## Band gap and maximum zone-centre phonon frequency without LO shift in crystals that contain oxygen

We use Quantum ESPRESSO 7.5 to calculate, with PBE, the band gap and maximum zone-centre phonon frequency without LO shift of 9 crystals that contain oxygen. The table collects the results.

```json
[
  {"crystal": "Ag2O", "structure": "Pn-3m", "band gap (eV)": 0.00, "max. phonon at Γ, no LO shift (cm⁻¹)": 519.9},
  {"crystal": "LiGaO2", "structure": "P4/mmm", "band gap (eV)": 0.85, "max. phonon at Γ, no LO shift (cm⁻¹)": 651.9},
  {"crystal": "AlGaIn2O4", "structure": "P-3m1", "band gap (eV)": 0.00, "max. phonon at Γ, no LO shift (cm⁻¹)": 626.4},
  {"crystal": "GeO2", "structure": "R32", "band gap (eV)": 3.16, "max. phonon at Γ, no LO shift (cm⁻¹)": 934.7},
  {"crystal": "Li2O", "structure": "Pn-3m", "band gap (eV)": 2.71, "max. phonon at Γ, no LO shift (cm⁻¹)": 719.4},
  {"crystal": "SiO2", "structure": "R32", "band gap (eV)": 5.59, "max. phonon at Γ, no LO shift (cm⁻¹)": 1123.0},
  {"crystal": "RbYSeO", "structure": "Pmm2", "band gap (eV)": 0.81, "max. phonon at Γ, no LO shift (cm⁻¹)": 400.0},
  {"crystal": "LaZnPO", "structure": "P4/nmm", "band gap (eV)": 0.64, "max. phonon at Γ, no LO shift (cm⁻¹)": 437.2},
  {"crystal": "LiRhO2", "structure": "R-3m", "band gap (eV)": 1.33, "max. phonon at Γ, no LO shift (cm⁻¹)": 492.3}
]
```

Where the maximum zone-centre phonon frequency without LO shift is higher, the band gap tends to be larger too. The tendency fails for Ag2O against RbYSeO: the maximum zone-centre phonon frequency without LO shift of Ag2O is higher (519.9 cm⁻¹ versus 400.0 cm⁻¹), and still its band gap is smaller (0.00 eV versus 0.81 eV).